The table holds 11 crystals of space group Im-3. It lists their net spin moments per atom. VASP was used to compute these with r2SCAN. A separate relaxation with PBE+U gave the crystal structures. The column for mean atomic mass needs no calculation. It follows directly from the formula.

| crystal | mean atomic mass (u) | net moment per atom (μB) |
|---|---|---|
| CaMn3Ni4O12 | 32 | 0.75 |
| NaTi4Ni3O12 | 29 | 0.25 |
| YMn4Ni3O12 | 34 | 0.35 |
| SrMn4Co3O12 | 34 | 1.05 |
| Mn3ZnNi4O12 | 33 | 0.75 |
| NaMn3Cr4O12 | 29 | 1.10 |
| Mn3AgRu4O12 | 43 | 0.90 |
| Mn7CdO12 | 34 | 1.35 |
| Mn7PbO12 | 39 | 1.35 |
| BaMn3Co4O12 | 36 | 0.95 |
| CaV4Ag3O12 | 38 | 0.05 |

Among the crystals here, 4 contain nickel. For these, the net spin moment per atom averages 0.53 μB. For all others it averages 0.96 μB. The net spin moment per atom does not follow the mean atomic mass in any clear way here.